### Screening results: ionisation energy and band gap for films that contain silicon

The table below lists the ionisation energy and band gap of 12 films that contain silicon, all calculated with PBE in Quantum ESPRESSO.

```
crystal         crystal structure                    film  ionisation energy (eV)  band gap (eV)
ZrSiC2(11-20)                 R3m                   8.3 Å                   3.672           0.74
TiSiC2(11-20)                P3m1                   6.4 Å                   4.509           0.88
SiGe(110)             zinc blende        11.9 Å, H-capped                   4.518           1.03
SiSn(100)                    Pmm2        10.7 Å, H-capped                   4.527           0.83
SiGeSn2(110)                 C2/m        18.3 Å, H-capped                   4.538           0.30
SiC(110)              zinc blende         4.6 Å, H-capped                   5.255           2.74
Si2TeC2O7(010)                  –  8 Å, Te at the surface                   5.296           1.57
ZnSiN2(11-20)                P3m1                   4.6 Å                   5.607           1.14
Si2N2O(110)                Cmc2_1                   4.7 Å                   6.765           3.33
LaTaSi2O8(100)              I-4m2                  10.4 Å                   6.917           2.95
SiCO4(010)                     Cc                  11.7 Å                   8.381           3.06
SiO2(0001)                 P3_121                   7.3 Å                   8.429           3.51
```

At the top of the range, the band gap of SiO2(0001) is largest, at 3.51 eV. At the bottom sits SiGeSn2(110), with 0.30 eV. Sorting the table by ionisation energy shows that the band gap mostly increases along with it, in the sense that a higher ionisation energy tends to go with a larger band gap. Compare SiGeSn2(110) with TiSiC2(11-20): the ionisation energy is higher for SiGeSn2(110) (4.538 eV against 4.509 eV), while the band gap is smaller (0.30 eV against 0.88 eV). The mean band gap is 2.88 eV among the 5 crystals that contain oxygen and 1.09 eV among the rest.